**Crystals of space group P-3m1 that contain nitrogen: minimum optical phonon frequency and lattice parameter a**

Here we report the minimum optical phonon frequency and lattice parameter a for 14 crystals of space group P-3m1 that contain nitrogen, all calculated with PET-OMAD-S using UPET 0.3.1.

| crystal | min. optical phonon at Γ (cm⁻¹) | a (Å) |
|---|---|---|
| Ca2HN | 180.5 | 3.46 |
| TiTaN2 | 179.0 | 2.90 |
| TaMoN2 | 156.3 | 2.86 |
| Zr2VN3 | 149.7 | 3.15 |
| Zr2MoN3 | 144.1 | 3.24 |
| NbMo3N4 | 130.0 | 2.85 |
| ZrTaN2 | 127.4 | 2.99 |
| AlIn2N3 | 114.0 | 3.14 |
| HfTaN2 | 110.5 | 2.98 |
| HfW2N3 | 108.7 | 3.09 |
| ZrTa2N3 | 102.3 | 3.13 |
| ZrTiMo4N6 | 96.6 | 2.86 |
| LaIn2N3 | 61.6 | 3.42 |
| Hf4Ta2CN5 | 55.2 | 3.08 |

- We see no clear link between the lattice parameter a and the minimum optical phonon frequency across this table.
- Hf4Ta2CN5 shows the lowest minimum optical phonon frequency (55.2 cm⁻¹), while Ca2HN shows the highest (180.5 cm⁻¹).
- The minimum optical phonon frequency declines at each step of the series TiTaN2 179.0 cm⁻¹, ZrTaN2 127.4 cm⁻¹, HfTaN2 110.5 cm⁻¹, in which one element descends its group.